### Crystals that contain germanium, calculated Fermi velocity and density of states near the Fermi level

Calculated values (r2SCAN+rVV10, VASP 6.6.1) of the Fermi velocity and density of states near the Fermi level are tabulated for 15 crystals that contain germanium. Geometries: relaxed earlier with PBEsol. The mean atomic mass requires no calculation beyond the formula.

<table>
<tr><th>crystal</th><th>structure</th><th>mean Fermi velocity (×10⁵ m/s)</th><th>DOS within 0.2 eV of the Fermi level (states/eV per atom)</th><th>mean atomic mass (u)</th></tr>
<tr><td>PtIrGe</td><td>half-Heusler</td><td>10.35</td><td>0.298</td><td>153.3</td></tr>
<tr><td>PdPtGe</td><td>I-4m2</td><td>10.34</td><td>0.262</td><td>124.7</td></tr>
<tr><td>WGe2</td><td>I4/mmm</td><td>4.75</td><td>0.207</td><td>109.7</td></tr>
<tr><td>NiPtGe</td><td>I-4m2</td><td>8.87</td><td>0.298</td><td>108.8</td></tr>
<tr><td>SrGeSn</td><td>P-6m2</td><td>7.35</td><td>0.414</td><td>93.0</td></tr>
<tr><td>HfTiGe2</td><td>Amm2</td><td>4.29</td><td>0.385</td><td>92.9</td></tr>
<tr><td>NbRuGe2</td><td>I-4m2</td><td>4.21</td><td>0.728</td><td>84.8</td></tr>
<tr><td>SiGeSn2</td><td>Cm</td><td>9.83</td><td>0.342</td><td>84.5</td></tr>
<tr><td>RuGe2</td><td>fluorite</td><td>4.75</td><td>0.781</td><td>82.1</td></tr>
<tr><td>CoGe</td><td>CsCl type</td><td>7.83</td><td>0.245</td><td>65.8</td></tr>
<tr><td>CoGe</td><td>zinc blende</td><td>5.37</td><td>0.566</td><td>65.8</td></tr>
<tr><td>VGeSnC</td><td>P3m1</td><td>3.37</td><td>0.566</td><td>63.6</td></tr>
<tr><td>TiGeSnC</td><td>P3m1</td><td>2.89</td><td>0.635</td><td>62.8</td></tr>
<tr><td>SrAlGe</td><td>P-6m2</td><td>6.31</td><td>0.371</td><td>62.4</td></tr>
<tr><td>Fe3Ge</td><td>Cu3Au type</td><td>4.88</td><td>0.458</td><td>60.0</td></tr>
</table>

PtIrGe has the highest Fermi velocity (10.35 ×10⁵ m/s) and TiGeSnC the lowest Fermi velocity (2.89 ×10⁵ m/s). Where the density of states near the Fermi level is higher, the Fermi velocity is mostly lower. An exception is SiGeSn2: its density of states near the Fermi level is higher than that of WGe2 (0.342 states/eV per atom against 0.207 states/eV per atom), yet its Fermi velocity is higher (9.83 ×10⁵ m/s against 4.75 ×10⁵ m/s). RuGe2 and VGeSnC likewise depart from the tendency. The density of states near the Fermi level of RuGe2 is higher (0.781 states/eV per atom against 0.566 states/eV per atom), but its Fermi velocity, at 4.75 ×10⁵ m/s, is higher than the 3.37 ×10⁵ m/s of VGeSnC. A mean Fermi velocity of 9.85 ×10⁵ m/s is found for the 3 crystals that contain platinum, against 5.49 ×10⁵ m/s for the rest.